For 9 point defects in crystals that contain oxygen, the maximum gap near the Fermi level and maximum atomic spin moment were calculated with GPAW 26.7.0 at the HSE06@PBE level. The results are given in the table. The geometries used were obtained from a preceding relaxation with PBE.

```
crystal  crystal structure                            defect  max. gap near the Fermi level (eV)  max. spin moment of an atom (μB)
AlBi3O6                 R3        Sn-doped, cell of 30 atoms                               1.329                               0.2
AlGaO3                C2/m                           8.33% N                               2.141                               0.2
Si2N2O              Cmc2_1        Sb-doped, cell of 30 atoms                               2.330                               0.2
BiSbO4                C2/c                          16.7% Pb                               2.406                               0.2
AsPO4                    –  F-doped, sheet, cell of 24 atoms                               2.733                               0.4
AlInO3                 R32  F interstitial, cell of 41 atoms                               3.102                               0.4
SiO2                    C2                           12.5% N                               3.662                               0.3
ZrO2                P2_1/c        Nb-doped, cell of 24 atoms                               3.761                               0.6
AlBO3                 R-3c        Ge-doped, cell of 40 atoms                               4.006                               0.3
```

A larger maximum gap near the Fermi level is, in most cases, accompanied by a larger maximum atomic spin moment. SiO2 with 12.5% N goes against this: its maximum gap near the Fermi level is larger than that of F-doped AsPO4 (3.662 eV against 2.733 eV), yet its maximum atomic spin moment is smaller (0.3 μB against 0.4 μB). For Ge-doped AlBO3 relative to the F interstitial in AlInO3, too, the tendency is not observed. With 4.006 eV against 3.102 eV, the maximum gap near the Fermi level of Ge-doped AlBO3 is larger, whereas its maximum atomic spin moment of 0.3 μB is smaller than the value of 0.4 μB found for the F interstitial in AlInO3. Of all entries, Ge-doped AlBO3 has the largest maximum gap near the Fermi level and Sn-doped AlBi3O6 the smallest, with 4.006 eV and 1.329 eV respectively.